### Defect formation energy and density of states near the Fermi level for titanium vacancies

The table holds calculated defect formation energy and density of states near the Fermi level. It covers 14 titanium vacancies. The method is PBE, and the program is VASP.

| crystal | crystal structure | defect | defect formation energy (eV) | DOS within 0.4 eV of the Fermi level (states/eV per atom) |
|---|---|---|---|---|
| Ti4C3N | R-3m | Ti vacancy (next to 6 C), cell of 31 atoms | 8.355 | 0.274 |
| ZrTiC2 | R-3m | Ti vacancy, cell of 27 atoms | 8.784 | 0.292 |
| Ti6CN5 | Cmmm | Ti vacancy (site 4 of 4), cell of 23 atoms | 4.456 | 0.305 |
| HfTi2N3 | P2/m | Ti vacancy (site 1 of 3), cell of 23 atoms | 2.439 | 0.344 |
| Ti3NbCN3 | R3m | Ti vacancy (site 1 of 3), cell of 31 atoms | 3.229 | 0.368 |
| Ti2CoNiSi8 | Cmmm | Ti vacancy, cell of 23 atoms | 3.919 | 0.419 |
| HfTiSi4 | P2/c | Ti vacancy, cell of 23 atoms | 3.989 | 0.431 |
| Ti3IrSi4 | Pm | Ti vacancy (site 1 of 3), cell of 31 atoms | 1.863 | 0.559 |
| Ti4ZnSiC2 | P-6m2 | Ti vacancy (site 1 of 2), cell of 31 atoms | 5.160 | 0.581 |
| Ti5TlSe8 | C2/m | Ti vacancy (site 3 of 3), cell of 27 atoms | 2.175 | 0.593 |
| Ti5Nb3Si8 | Cmmm | Ti vacancy (site 3 of 3), cell of 31 atoms | 2.039 | 0.662 |
| Ti2SiGe | Pmmm | Ti vacancy (site 1 of 2), cell of 31 atoms | 1.895 | 0.701 |
| Ti3Hg | Pm-3n | Ti vacancy, cell of 31 atoms | 2.356 | 1.257 |
| Ti | hcp | Ti vacancy, +2.4% biaxial strain in the (0001) plane, cell of 35 atoms | 2.118 | 1.324 |

The density of states near the Fermi level ranges from 0.274 states/eV per atom for the Ti vacancy in Ti4C3N to 1.324 states/eV per atom for the Ti vacancy in Ti. A higher density of states near the Fermi level tends to go with a lower defect formation energy. Compare the Ti vacancy in Ti4ZnSiC2 with the Ti vacancy in HfTi2N3. The density of states near the Fermi level of the Ti vacancy in Ti4ZnSiC2, 0.581 states/eV per atom, is higher than the 0.344 states/eV per atom of the Ti vacancy in HfTi2N3. The defect formation energy of the Ti vacancy in Ti4ZnSiC2, 5.160 eV, is higher than the 2.439 eV of the Ti vacancy in HfTi2N3. This goes against the tendency.

All defects are neutral. Their energies refer to atoms exchanged with the pure elements.